**Scandium-doped crystals: substitution energy and density of states near the Fermi level**

Calculated with PBE in GPAW 26.7.0, the substitution energy and density of states near the Fermi level of 9 scandium-doped crystals are collected in the table below.

| crystal | crystal structure | defect | substitution energy (eV) | DOS within 0.4 eV of the Fermi level (states/eV per atom) |
|---|---|---|---|---|
| Ti | fcc | Sc-doped, cell of 27 atoms | 0.37 | 1.7 |
| Cs2BaHfS4 | P-3m1 | Sc-doped, cell of 32 atoms | -2.07 | 0.6 |
| HfTi3Si4 | Pm | Sc-doped, cell of 32 atoms | 0.04 | 0.4 |
| ZrTiSi4 | F222 | Sc-doped, cell of 36 atoms | 0.57 | 0.4 |
| NbSiC2 | P6_3mc | Sc-doped, cell of 32 atoms | -0.75 | 0.4 |
| CaLi4CdGe2 | R-3m | Sc-doped, cell of 32 atoms | -0.05 | 0.3 |
| YCI | – | Sc-doped, sheet, cell of 24 atoms | 0.47 | 0.3 |
| YB2C2 | P4/mbm | Sc-doped, cell of 40 atoms | 0.52 | 0.2 |
| Al3PN2 | P3m1 | Sc-doped, cell of 36 atoms | -1.36 | 0.1 |

At 1.7 states/eV per atom, the density of states near the Fermi level of Sc-doped Ti is the highest in the set. That of Sc-doped Al3PN2, 0.1 states/eV per atom, is the lowest. In this table, the density of states near the Fermi level and the substitution energy show no clear relation. Averaged over the 3 crystals that contain titanium, the density of states near the Fermi level comes to 0.8 states/eV per atom. For the others the mean is 0.3 states/eV per atom.

Here every defect is neutral, and atoms are exchanged with the pure elements when the energies are computed.